## Crystals that contain silicon: bulk modulus and shear modulus

The table below gives the bulk modulus and shear modulus of 6 crystals that contain silicon, calculated with SevenNet-0 in SevenNet. Mean atomic masses are included for reference. They are fixed by the composition and do not come from the calculations.

```
crystal            bulk modulus (GPa)  shear modulus (GPa)  mean atomic mass (u)
Ir4Si3Ge (Pmc2_1)              131.45                 28.3                   116
NiPt3Si4 (Cmc2_1)              166.20                 33.4                    95
Ni6Si5Ge (Pm)                  170.40                 32.7                    47
Si4GeSnN8 (Pm)                 175.65                 76.0                    30
WMoSi4 (Cmmm)                  212.70                 60.5                    65
Hf2SiGeO8 (I-4)                226.32                 91.1                    49
```

Taken as a whole, the table suggests that a higher shear modulus usually accompanies a higher bulk modulus. Ni6Si5Ge and NiPt3Si4 illustrate an exception: the bulk modulus of Ni6Si5Ge (170.40 GPa) is higher than that of NiPt3Si4 (166.20 GPa), but the shear modulus of Ni6Si5Ge (32.7 GPa) is lower than that of NiPt3Si4 (33.4 GPa). Of the crystals listed, Hf2SiGeO8 has the highest bulk modulus, at 226.32 GPa, and Ir4Si3Ge the lowest bulk modulus, at 131.45 GPa.